# Comparing point defects in crystals that contain oxygen by distance to the site's neighbours and change in volume per atom

None of the numbers below were measured. The distance to the site's neighbours and change in volume per atom of these 9 point defects in crystals that contain oxygen were calculated with PBEsol in ABINIT.

<table>
<tr><th>crystal</th><th>crystal structure</th><th>defect</th><th>mean distance to neighbours (Å)</th><th>change in volume (%)</th></tr>
<tr><td>AgO</td><td>P4_2/mmc</td><td>25% B, −0.8% biaxial strain in the (001) plane</td><td>2.100</td><td>0.10</td></tr>
<tr><td>HfSnO4</td><td>Cmmm</td><td>25% N, −0.8% biaxial strain in the (010) plane</td><td>2.089</td><td>0.45</td></tr>
<tr><td>TiO2</td><td>I4_1/amd</td><td>Hf-doped, −1% biaxial strain in the (001) plane, cell of 30 atoms</td><td>2.038</td><td>1.92</td></tr>
<tr><td>SiO2</td><td>P6_322</td><td>Sn-doped, cell of 36 atoms</td><td>1.916</td><td>3.04</td></tr>
<tr><td>RuO2</td><td>rutile</td><td>25% F</td><td>2.125</td><td>4.56</td></tr>
<tr><td>HfTiO4</td><td>C2</td><td>25% F</td><td>2.092</td><td>4.63</td></tr>
<tr><td>Li3BiO4</td><td>P2/c</td><td>12.5% F</td><td>2.307</td><td>4.69</td></tr>
<tr><td>SrO</td><td>rock salt</td><td>Se-doped, cell of 32 atoms</td><td>2.803</td><td>4.93</td></tr>
<tr><td>GaAgO2</td><td>P6_3/mmc</td><td>25% Sn</td><td>2.145</td><td>6.77</td></tr>
</table>

No crystal in the table exceeds the change in volume per atom of GaAgO2 with 25% Sn, at 6.77 %, and none falls below that of AgO with 25% B, at 0.10 %. The change in volume per atom generally follows the distance to the site's neighbours. Crystals with a larger distance to the site's neighbours mostly show a larger change in volume per atom, even if not all of them do. Not every crystal fits. AgO with 25% B has a distance to the site's neighbours of 2.100 Å and Sn-doped SiO2 one of 1.916 Å, so the distance to the site's neighbours of AgO with 25% B is larger. Yet the change in volume per atom of AgO with 25% B is smaller: 0.10 % against 3.04 %. The distance to the site's neighbours barely differs between AgO with 25% B (2.100 Å) and HfTiO4 with 25% F (2.092 Å), but the change in volume per atom clearly does, at 0.10 % and 4.63 %.